The following table gives calculated band gaps for 6 crystals of space group P1 that contain phosphorus. The calculations used PBEsol and were carried out with SIESTA 5.4.2. The column of mean atomic mass is computed from composition, not from the calculations.

```
crystal	mean atomic mass (u)	band gap (eV)
Cd2GeSnP4	67.51	0.000
Ga2InSb3As2P4	74.44	0.000
Ga3In3As5P	79.93	0.000
Pd2As3P	78.10	0.225
Pd2AsP3	63.45	0.366
Al3Ga2InAs2P4	50.75	1.314
```

Crystals with a higher mean atomic mass tend to have a smaller band gap, although the relation is not strict. The tendency does not hold for Pd2As3P and Cd2GeSnP4. Although the mean atomic mass of Pd2As3P is higher (78.10 u compared with 67.51 u), its band gap, 0.225 eV, is larger than that of Cd2GeSnP4, 0.000 eV.

The band gaps in this set were obtained with PBEsol, which usually gives values smaller than those measured.